Table of mean nearest-neighbour distance, Young's modulus, bulk modulus and density for crystals of three elements

We now look at 19 crystals of three elements. Their mean nearest-neighbour distance, Young's modulus, bulk modulus and density, as given below, come from PET-OMat-S calculations carried out in UPET.

```
crystal                    mean nearest-neighbour distance (Å)  Young's modulus (GPa)  bulk modulus (GPa)  density (g/cm³)
MnCrTe2 (P4/mmm)                                         2.862                  68.63                51.4              6.4
AlIn5Ni2 (P2/m)                                          2.758                  32.04                50.5              7.1
Nb5WSi4 (P4/mmm)                                         2.749                  68.55               175.1              7.8
Al2TeS (R-3m)                                            2.724                  64.36                53.5              4.2
TaCo2Mo (Cmmm)                                           2.656                 201.65               227.1             12.1
NbAl2Ru3 (P-3m1)                                         2.628                 266.35               215.1              8.6
Al2CuRu (P4/mmm)                                         2.585                 218.19               153.8              6.8
Fe2TeSe (P-6m2)                                          2.573                  45.35                59.7              7.3
AlNi4Ge3 (Im-3m)                                         2.543                  53.75               135.4              7.9
TaNb2Co3 (Cm)                                            2.534                  94.65               186.2             10.4
Fe2CoPd (Pmmm)                                           2.530                 135.72               172.3              9.0
Ga6SbAs5 (Cm)                                            2.503                  86.70                54.3              5.1
NbCr2Ga (Ama2)                                           2.457                 174.11               148.0              7.9
Al5As3P2 (R3m)                                           2.426                 106.75                72.8              3.1
Al2InP3 (P3m1)                                           2.406                 102.06                73.6              3.2
Zr3HfN4 (Cmmm)                                           2.272                 332.32               239.5              8.8
HfNbN2 (Pmmn)                                            2.241                 397.38               286.2             11.0
NbPbO3 (cubic perovskite)                                2.225                 163.09               175.9              8.3
Si2Ge5C3 (R3m)                                           2.071                 111.36               101.5              4.9
```

Crystals with a higher bulk modulus mostly have a higher Young's modulus as well, although this is a tendency rather than a strict rule. Not every pair follows this. Although Nb5WSi4 has a higher bulk modulus than Al5As3P2 (175.1 GPa against 72.8 GPa), its Young's modulus is lower (68.55 GPa against 106.75 GPa). For the Young's modulus, the two extremes are HfNbN2, at 397.38 GPa, and AlIn5Ni2, at 32.04 GPa.